## A computational survey of density of states near the Fermi level and work function in films with (100) faces

Using CP2K 2026.2 at the LDA level, we have calculated the density of states near the Fermi level and work function of 21 films with (100) faces. The results are collected in the table below. The calculations employ structures relaxed in advance with PBEsol.

\begin{tabular}{lrrrr}
\hline
crystal & crystal structure & film & DOS within 0.2 eV of the Fermi level (states/eV per atom) & work function (eV) \\
\hline
La5As4P(100) & Immm & 8.6 Å & 0.16 & 3.43 \\
ZrTi5N6(100) & C2/m & 6.4 Å & 0.36 & 3.47 \\
YTiGe(100) & P4/nmm & 6.0 Å & 1.46 & 3.69 \\
ZrTiSi2(100) & P2\_1/m & 10.3 Å & 0.58 & 3.92 \\
MgMnGe(100) & P4/nmm & 5.7 Å & 0.69 & 4.08 \\
Zr4CuAg(100) & C2/m & 22.7 Å & 0.96 & 4.14 \\
Al16Ga2In3(100) & – & 14 Å, Ga at the surface & 0.42 & 4.26 \\
Al2Cu(100) & C2/m & 8.0 Å & 0.39 & 4.27 \\
MnGaNi2(100) & I4/mmm & 3.7 Å & 0.58 & 4.32 \\
CaCo2P2(100) & I4/mmm & 7.6 Å & 0.54 & 4.36 \\
Al2InCu3(100) & – & 11 Å, In at the surface & 0.32 & 4.42 \\
MgMn2GaGe2(100) & – & 8 Å, Ga at the surface & 0.54 & 4.58 \\
Ni2SiGe(100) & Pmn2\_1 & 6.7 Å & 0.44 & 4.69 \\
ZrCo2Si2(100) & I4/mmm & 5.6 Å & 1.03 & 4.72 \\
CoNiSiGe(100) & P2\_1 & 13.5 Å & 0.44 & 4.76 \\
CuAg2Sn(100) & Pmn2\_1 & 4.6 Å & 0.50 & 4.77 \\
Ag3Sn(100) & Pmmn & 7.2 Å & 0.30 & 4.78 \\
TiSiGe(100) & Fdd2 & 4.9 Å & 0.50 & 4.87 \\
ZrVNi4(100) & C2/m & 15.5 Å & 0.74 & 4.93 \\
CoNiSi4(100) & C2/m & 18.5 Å & 0.20 & 5.05 \\
V5Se2O8(100) & – & 11 Å, Se at the surface & 0.48 & 5.23 \\
\hline
\end{tabular}

Across the table, the density of states near the Fermi level spans from 0.16 states/eV per atom in La5As4P(100) up to 1.46 states/eV per atom in YTiGe(100). The data provide no clear evidence of a correlation between the work function and the density of states near the Fermi level. Despite an almost identical work function, at 4.69 eV for Ni2SiGe(100) and 4.72 eV for ZrCo2Si2(100), the two crystals differ markedly in density of states near the Fermi level: 0.44 states/eV per atom against 1.03 states/eV per atom.